The table below lists the maximum atomic spin moment and maximum gap near the Fermi level of 6 point defects in crystals that contain germanium, calculated with PW91 in GPAW. Before these calculations, each structure was relaxed with PBEsol.

```
crystal    crystal structure                                      defect  max. spin moment of an atom (μB)  max. gap near the Fermi level (eV)
GeSn3O8                 Pmmm            F interstitial, cell of 25 atoms                             0.422                                 1.0
MgGeO3                   R-3                Mg vacancy, cell of 39 atoms                             0.179                                 3.8
SiGeSn2O8               Cmm2  Sn vacancy (site 2 of 2), cell of 23 atoms                             0.380                                 1.3
ZnCu2GeS4              I-42m                Ge vacancy, cell of 31 atoms                             0.000                                 0.4
Si3GeO8                   C2  Si vacancy (site 1 of 2), cell of 23 atoms                             0.587                                 2.9
Si2GeN4                   Pm                                     6.25% C                             0.230                                 2.4
```

The largest maximum gap near the Fermi level in the set belongs to the Mg vacancy in MgGeO3 (3.8 eV), and the smallest belongs to the Ge vacancy in ZnCu2GeS4 (0.4 eV). Whatever the maximum atomic spin moment, the maximum gap near the Fermi level varies without any evident dependence on it in this set.